**Computed minimum direct gap and energy above the bulk for sheets that contain yttrium**

All values in the table were calculated with PBE+D3(BJ) using GPAW. They cover the minimum direct gap and energy above the bulk of 13 sheets that contain yttrium.

| crystal | form | minimum direct gap (eV) | energy above the bulk (J/m²) |
|---|---|---|---|
| YIO | single layer | 4.0 | 0.299 |
| YInTe2Cl2 | single layer | 1.8 | 0.214 |
| Y2Se3 | 3 layers | 2.3 | 0.338 |
| YBiSe2S | single layer | 1.9 | 0.377 |
| YScCl6 | 2 layers | 4.1 | 0.174 |
| YBiI6 | single layer | 3.1 | 0.203 |
| YSbI6 | single layer | 2.8 | 0.205 |
| YBi2SbS6 | single layer | 1.6 | 0.330 |
| YBiTe3 | single layer | 1.2 | 0.475 |
| YBr3 | 2 layers | 3.8 | 0.179 |
| YCl3 | 2 layers | 4.8 | 0.161 |
| YInSe2S | 2 layers | 1.3 | 0.373 |
| Y2Bi2Te3Se3 | single layer | 1.6 | 0.451 |

In the table, YBiTe3 has the smallest minimum direct gap, 1.2 eV, and YCl3 the largest, 4.8 eV. Where the minimum direct gap is larger, the energy above the bulk is usually lower. YBiSe2S has a larger minimum direct gap than YBi2SbS6, 1.9 eV against 1.6 eV, but a higher energy above the bulk, 0.377 J/m² against 0.330 J/m². This runs against the trend. The mean minimum direct gap is 1.5 eV for the 3 crystals that contain tellurium and 3.0 eV for all others.